## Table of electronic permittivity, minimum direct gap, Young's modulus and mean nearest-neighbour distance for crystals of space group P4/mmm that contain oxygen

The electronic permittivity, minimum direct gap, Young's modulus and mean nearest-neighbour distance given below were computed for 8 crystals of space group P4/mmm that contain oxygen at the PBEsol level, with VASP 6.6.1 used for all runs.

```
crystal    electronic relative permittivity  minimum direct gap (eV)  Young's modulus (GPa)  mean nearest-neighbour distance (Å)
Ba2TaGaO6                              5.19                    1.633                 253.21                                2.142
SrZrTeO2                               7.26                    1.760                 124.15                                2.453
LaScAl2O6                              5.59                    2.195                 318.76                                1.982
ZrHfPb2O6                              6.83                    2.370                 225.04                                2.228
CaZrSeO2                               6.15                    2.399                 149.46                                2.348
YScAl2O6                               5.54                    2.513                 340.52                                1.966
Mg3ZnO4                                3.66                    3.501                 271.58                                2.102
La2AlGaO6                              4.90                    3.529                 306.86                                2.049
```

Of all entries, YScAl2O6 has the highest Young's modulus, at 340.52 GPa, while SrZrTeO2 has the lowest Young's modulus, at 124.15 GPa. When the crystals are sorted by Young's modulus, the order is exactly the reverse of that obtained by sorting by mean nearest-neighbour distance, without exception. The 3 crystals that contain zirconium have a mean Young's modulus of 166.22 GPa. For the remaining crystals it is 298.19 GPa.